For 11 crystals of space group I-42m that contain selenium, lattice parameter a and band gap were computed using HSE06 in the unnamed plane-wave code, and the results are collected below.

```
crystal     a (Å)  band gap (eV)
In4GeSb2Se  6.367            0.2
Cu2HgSnSe4  5.879            0.4
Ag2HgSnSe4  6.026            0.4
Ga4GeSb2Se  5.961            0.6
CdCu2SnSe4  5.878            0.7
Cu2ZnSnSe4  5.709            0.7
ZnCu2GeSe4  5.599            0.9
Al4GeSb2Se  5.963            1.4
Zn2GaAgSe4  5.852            1.8
AlCd2AgSe4  6.086            1.8
Mg2GaAgSe4  6.019            2.5
```

Of all entries, Mg2GaAgSe4 has the largest band gap (2.5 eV) and In4GeSb2Se the smallest (0.2 eV). No clear relation between lattice parameter a and band gap shows up in this table. With lattice parameters a of 5.878 Å and 5.852 Å, CdCu2SnSe4 and Zn2GaAgSe4 are close, but their band gaps of 0.7 eV and 1.8 eV are not.